Effective electron mass, density and lattice parameter a computed for crystals of space group R-3m that contain fluorine

The table lists effective electron mass, density and lattice parameter a for 8 crystals of space group R-3m that contain fluorine, calculated with PBE in SIESTA.

```
crystal     electron mass (mₑ)  density (g/cm³)   a (Å)
Li4AsF                    0.31             2.47  4.3484
CsYF4                     0.48             4.34  4.1119
SrCdF4                    0.54             4.97  4.0376
KYF4                      0.55             3.42  4.0371
ScCuF4                    0.59             4.21  3.7380
ScAuF4                    0.67             6.34  3.7670
NaLiP2F12                 0.73             2.43  5.2732
NaLiBi2F12                0.97             3.79  5.8257
```

Of all entries, NaLiBi2F12 has the largest effective electron mass, 0.97 mₑ, and Li4AsF the smallest, 0.31 mₑ. Effective electron mass and lattice parameter a do not follow each other in any evident way here.